### Data set on crystals of space group P4/mmm, with c-axis product of resistivity and mean free path and basal-plane Drude plasma energy

The values below were calculated, not measured. They cover c-axis product of resistivity and mean free path and basal-plane Drude plasma energy for 6 crystals of space group P4/mmm and were obtained with LDA (VWN) in FLEUR. Before these calculations, the structures had been relaxed with PBEsol. The mean atomic mass was derived from the formula alone.

```
crystal  c-axis product of resistivity and mean free path (×10⁻¹⁶ Ω m²)  mean atomic mass (u)  basal-plane Drude plasma energy (eV)
PtIr                                                              3.564                   194                                  8.47
PdIr                                                              4.652                   149                                  7.79
CuIr                                                              5.425                   128                                  8.11
NiMo                                                              7.109                    77                                  7.51
NiCu                                                              8.781                    61                                  6.15
LiMg                                                              9.661                    16                                  6.96
```

The basal-plane Drude plasma energy ranged from 6.15 eV for NiCu to 8.47 eV for PtIr. Where the c-axis product of resistivity and mean free path was larger, the basal-plane Drude plasma energy was mostly lower.

The comparison of CuIr with PdIr ran the other way. With 5.425 ×10⁻¹⁶ Ω m² against 4.652 ×10⁻¹⁶ Ω m², CuIr had the larger c-axis product of resistivity and mean free path, yet its basal-plane Drude plasma energy of 8.11 eV was higher than the 7.79 eV of PdIr. Averaged over the 3 crystals that contain iridium, the basal-plane Drude plasma energy was 8.12 eV. For the rest it was 6.87 eV.